**Table of elastic constant C11, volume per atom and elastic constant C44 for crystals that contain selenium**

I used tblite with GFN1-xTB to calculate the elastic constant C11, volume per atom and elastic constant C44 of 9 crystals that contain selenium. The table collects the results. No calculation was needed for the mean atomic mass, since the formula fixes it.

| crystal | structure | C11 (GPa) | mean atomic mass (u) | volume per atom (Å³) | C44 (GPa) |
|---|---|---|---|---|---|
| LiTi2Se4 | spinel | 74.5 | 60 | 19.9 | 28.43 |
| W2Mo2SeS7 | P3m1 | 175.6 | 72 | 17.5 | 9.06 |
| Zr2CuSe4 | spinel | 94.3 | 80 | 23.3 | 25.43 |
| Mo6SbSe8 | R-3 | 90.5 | 89 | 21.1 | 25.44 |
| ZrWSe3S | P3m1 | 130.5 | 91 | 20.8 | 7.11 |
| WSeS | P-6m2 | 195.6 | 98 | 17.9 | 15.27 |
| Zr2AuSe4 | spinel | 87.4 | 99 | 24.2 | 22.54 |
| ZrW3Se8 | P-6m2 | 148.9 | 106 | 20.1 | 9.98 |
| ZnPb3Se4 | R-3m | 96.0 | 125 | 24.9 | 20.27 |

The elastic constant C11 ranges from 74.5 GPa for LiTi2Se4 to 195.6 GPa for WSeS. As a rule, the elastic constant C44 falls as the elastic constant C11 rises in this table, though not in every case. I note WSeS and ZrWSe3S as one departure from the rule. The elastic constant C11 of WSeS (195.6 GPa) is higher than that of ZrWSe3S (130.5 GPa), and still its elastic constant C44, 15.27 GPa, is higher than 7.11 GPa. Averaged over the 4 crystals that contain tungsten, the elastic constant C11 is 162.7 GPa. For the rest it is 88.5 GPa.